Crystals that contain aluminium: calculated degree of spin polarisation near the Fermi level and mean nearest-neighbour distance

This table lists 6 crystals that contain aluminium together with their degree of spin polarisation near the Fermi level and mean nearest-neighbour distance, each computed with PW91 as implemented in VASP.

| crystal | structure | degree of spin polarisation (%) | mean nearest-neighbour distance (Å) |
|---|---|---|---|
| AlFe3 | Fm-3m | 45.38 | 2.482 |
| Mn3AlC | Pm-3m | 39.70 | 2.057 |
| TiAlCo2 | P4/mmm | 23.48 | 2.523 |
| AlCo2Mo | P4/mmm | 10.81 | 2.546 |
| AlRu3 | Fm-3m | 5.24 | 2.635 |
| TaAlCo2 | P4/mmm | 3.31 | 2.581 |

In broad terms, the mean nearest-neighbour distance tends to be smaller where the degree of spin polarisation near the Fermi level is higher. Comparing AlFe3 with Mn3AlC illustrates a departure from the trend. With a degree of spin polarisation near the Fermi level of 45.38 % against 39.70 %, AlFe3 might be expected to follow the pattern, yet its mean nearest-neighbour distance of 2.482 Å is larger than the 2.057 Å found for Mn3AlC.